**Calculated shear modulus, volume per atom, density and transverse speed of sound of crystals that contain bromine**

Calculated with PBEsol in GPAW, the shear modulus, volume per atom, density and transverse speed of sound of 11 crystals that contain bromine are set out below.

| crystal | structure | shear modulus (GPa) | volume per atom (Å³) | density (g/cm³) | transverse speed of sound (km/s) |
|---|---|---|---|---|---|
| CsSrBrCl2 | P4mm | 8 | 37.669 | 3.27 | 1.596 |
| CsSn2AsBr2 | P-6m2 | 12 | 32.287 | 5.19 | 1.540 |
| Rb2Ca2BrCl5 | Cmmm | 12 | 31.100 | 2.71 | 2.115 |
| CsZnBr3 | P6_3/mmc | 7 | 30.782 | 4.73 | 1.180 |
| KSn2AsBr2 | P-6m2 | 13 | 29.964 | 4.72 | 1.652 |
| TlBr | CsCl type | 11 | 29.847 | 7.91 | 1.189 |
| Na2BrCl | P4/mmm | 14 | 24.013 | 2.79 | 2.211 |
| TiBr2 | fluorite | 26 | 23.069 | 4.98 | 2.284 |
| Na4BrCl3 | Pm-3m | 15 | 22.939 | 2.52 | 2.403 |
| LiAg2Br3 | Cmmm | 12 | 22.374 | 5.72 | 1.458 |
| Li6IBrCl4 | Cmmm | 19 | 18.838 | 2.87 | 2.598 |

The transverse speeds of sound and shear moduli broadly rise together: crystals with a higher transverse speed of sound mostly show a higher shear modulus. CsSrBrCl2 is an exception: its transverse speed of sound is higher than that of LiAg2Br3 (1.596 km/s against 1.458 km/s), yet its shear modulus is lower (8 GPa against 12 GPa). The shear modulus ranges from 7 GPa for CsZnBr3 to 26 GPa for TiBr2.

Not all of the crystals considered here are necessarily obtainable in practice, as calculations of this kind cannot show that. Some are purely hypothetical.